# Crystals with the hcp structure, with calculated density, maximum zone-centre phonon frequency without LO shift, volume per atom and lattice parameter c

Calculations with PET-OMAD-S in UPET 0.3.1 gave the density, maximum zone-centre phonon frequency without LO shift, volume per atom and lattice parameter c shown here. The table contains 16 crystals with the hcp structure.

```
crystal,density (g/cm³),"max. phonon at Γ, no LO shift (cm⁻¹)",volume per atom (Å³),c (Å)
Ta,16.559,224,18.15,4.908
Sc,3.159,190,23.63,5.077
Al,2.751,305,16.29,4.713
Fe,9.450,297,9.81,3.843
Hf,13.649,116,21.71,4.987
Cd,8.904,102,20.96,5.542
Rh,12.682,244,13.47,4.338
Ba,3.910,68,58.33,7.113
Cs,1.910,59,115.55,8.918
Cu,9.310,255,11.33,4.130
Pd,12.105,225,14.60,4.559
Ti,4.755,228,16.72,4.585
K,0.915,80,70.98,7.591
Rb,1.641,56,86.47,8.074
Pt,21.448,180,15.10,4.722
Nb,8.546,202,18.05,5.182
```

The lattice parameter c and the volume per atom tend to rise together. Where the lattice parameter c is larger, the volume per atom is mostly larger too. Cd and Sc go against this tendency. Cd has the larger lattice parameter c of the two (5.542 Å against 5.077 Å). Yet its volume per atom is smaller (20.96 Å³ against 23.63 Å³). Likewise, Pt runs against the tendency when compared with Ti. Its lattice parameter c of 4.722 Å is larger than the 4.585 Å of Ti. Its volume per atom of 15.10 Å³ is smaller than the 16.72 Å³ of Ti.